The table lists the lattice parameter a, density of states near the Fermi level and Fermi velocity of 12 crystals with the Heusler structure, calculated with PW91 in SIESTA.

```
crystal,a (Å),DOS within 0.2 eV of the Fermi level (states/eV per atom),mean Fermi velocity (×10⁵ m/s)
LiZnPd2,6.042,0.174,10.5
LiAg2Ge,6.454,0.253,9.9
MgAlIr2,6.118,0.279,9.5
LiPd2Sn,6.381,0.403,8.7
MgAlRh2,6.112,0.297,7.9
LiMg2Ge,6.772,0.492,7.7
LiPd2Sb,6.410,0.419,7.7
LiZrPt2,6.428,0.490,7.3
LiPd2Ge,6.108,0.448,7.2
Lu2MgAl,7.182,0.591,4.1
MgSc2Al,6.945,0.685,3.1
AlRu2Mo,6.133,1.003,2.3
```

The data showed a general tendency for the density of states near the Fermi level to be lower where the Fermi velocity was higher. The tendency did not hold for LiMg2Ge compared with LiPd2Ge: with a higher Fermi velocity (7.7 ×10⁵ m/s against 7.2 ×10⁵ m/s), LiMg2Ge had a higher density of states near the Fermi level, 0.492 states/eV per atom against 0.448 states/eV per atom. Among these crystals, the density of states near the Fermi level was highest for AlRu2Mo, with 1.003 states/eV per atom, and lowest for LiZnPd2, with 0.174 states/eV per atom.